This table summarises the longitudinal speed of sound and Debye temperature of 9 crystals of space group Imm2 that contain vanadium. Each value comes from a PET-OMat-S calculation run in UPET.

| crystal | longitudinal speed of sound (km/s) | elastic Debye temperature (K) |
|---|---|---|
| ZrHf2V | 3.542 | 182 |
| VNiAg | 4.924 | 329 |
| V3Ir4W | 5.068 | 349 |
| VNiPd | 5.536 | 390 |
| Ta2V2Si7Ge | 6.527 | 520 |
| TaVC2 | 6.830 | 558 |
| VMoSn2O8 | 7.145 | 542 |
| TaNbV2O8 | 7.188 | 545 |
| TaVN2 | 7.624 | 699 |

Sorting the table by longitudinal speed of sound shows the Debye temperature generally increasing as well, with some exceptions. The tendency does not hold for VMoSn2O8 and TaVC2. The longitudinal speed of sound is 7.145 km/s for VMoSn2O8 and 6.830 km/s for TaVC2, while the Debye temperature is 542 K and 558 K respectively, so the Debye temperature of VMoSn2O8 is lower.